### Table of mean nearest-neighbour distance, density and net spin moment per atom: crystals that contain nickel

This table holds calculated mean nearest-neighbour distance, density and net spin moment per atom for 12 crystals that contain nickel. The calculations were done in the unnamed code at the PBE level.

<table>
<tr><th>crystal</th><th>mean nearest-neighbour distance (Å)</th><th>density (g/cm³)</th><th>net moment per atom (μB)</th></tr>
<tr><td>NiSb2O4 (P4_2/mbc)</td><td>2.0045</td><td>5.6</td><td>0.286</td></tr>
<tr><td>LiNi3C (Pm-3m)</td><td>2.0328</td><td>6.1</td><td>0.127</td></tr>
<tr><td>FeNi (CsCl type)</td><td>2.4714</td><td>8.2</td><td>1.753</td></tr>
<tr><td>FeCoNiPd (P4mm)</td><td>2.4789</td><td>9.3</td><td>1.382</td></tr>
<tr><td>TaCo8NiW2 (Pmm2)</td><td>2.5274</td><td>12.7</td><td>0.198</td></tr>
<tr><td>FeNi3 (Fm-3m)</td><td>2.4427</td><td>8.6</td><td>1.116</td></tr>
<tr><td>Fe3NiPt (P2/c)</td><td>2.5201</td><td>11.1</td><td>1.799</td></tr>
<tr><td>Mn3Ni3SbP2 (P-6)</td><td>2.3520</td><td>7.6</td><td>0.807</td></tr>
<tr><td>Fe3NiPt (P2/m)</td><td>2.5179</td><td>11.0</td><td>1.809</td></tr>
<tr><td>TiNiO3 (R3c)</td><td>1.9028</td><td>5.0</td><td>0.400</td></tr>
<tr><td>Mn3Ga2InNi6 (P-3m1)</td><td>2.4853</td><td>8.3</td><td>1.022</td></tr>
<tr><td>Fe7NiN2 (P4/mmm)</td><td>2.0434</td><td>7.4</td><td>1.787</td></tr>
</table>

The largest mean nearest-neighbour distance in the table belongs to TaCo8NiW2, at 2.5274 Å. The smallest belongs to TiNiO3, at 1.9028 Å. On the whole, a larger mean nearest-neighbour distance goes together with a higher density in this table. One exception is FeNi. Its mean nearest-neighbour distance is larger than that of FeNi3 (2.4714 Å against 2.4427 Å), and still its density, at 8.2 g/cm³, is lower than that of FeNi3, at 8.6 g/cm³.